# Computed maximum shift of a host atom, defect formation energy and outward shift of the neighbours across point defects in crystals that contain cobalt

Set: 10 point defects in crystals that contain cobalt. Quantities: maximum shift of a host atom, defect formation energy and outward shift of the neighbours. Source: MACE-MPA-0 calculations in MACE 0.3.16.

| crystal | crystal structure | defect | max. shift of a host atom (Å) | defect formation energy (eV) | mean outward shift of neighbours (Å) |
|---|---|---|---|---|---|
| FeCoNi | P3m1 | Ni-on-Fe antisite, cell of 27 atoms | 0.017 | -0.2 | 0.0 |
| FeCo | P2_1/m | Fe-on-Co antisite, cell of 32 atoms | 0.018 | -0.1 | 0.0 |
| Al10Co3PtRh | Pm | Pt-on-Co antisite (next to 8 Al, 1 Co and 1 Rh), cell of 30 atoms | 0.102 | -0.7 | 0.1 |
| Al5Co2 | P6_3/mmc | Co vacancy (6-fold site), cell of 27 atoms | 0.100 | 1.8 | -0.1 |
| Al2Co | CdI2 type | Co vacancy, cell of 26 atoms | 0.097 | 0.6 | -0.1 |
| Th2Co17 | R-3m | Co vacancy (site 3 of 4), cell of 37 atoms | 0.082 | 1.5 | -0.1 |
| Fe3CoNi8 | Cmmm | Ni vacancy (site 2 of 3), cell of 23 atoms | 0.078 | 1.7 | 0.0 |
| CoNiSi4 | R-3m | Co-on-Ni antisite, cell of 24 atoms | 0.035 | -0.4 | 0.0 |
| Fe2Co3 | I4/mmm | Fe-on-Co antisite (14-fold site), cell of 25 atoms | 0.026 | -0.2 | 0.0 |
| NbCo3 | Cu3Au type | Nb vacancy, cell of 31 atoms | 0.058 | 2.8 | -0.1 |

In most cases, where the outward shift of the neighbours is larger, the defect formation energy is lower. Not all pairs follow the trend. The Ni vacancy in Fe3CoNi8 has a larger outward shift of the neighbours than the Co vacancy in Al2Co (0.0 Å vs. -0.1 Å). Its defect formation energy is higher, though: 1.7 eV vs. 0.6 eV. The defect formation energy spans from -0.7 eV for the Pt-on-Co antisite in Al10Co3PtRh to 2.8 eV for the Nb vacancy in NbCo3.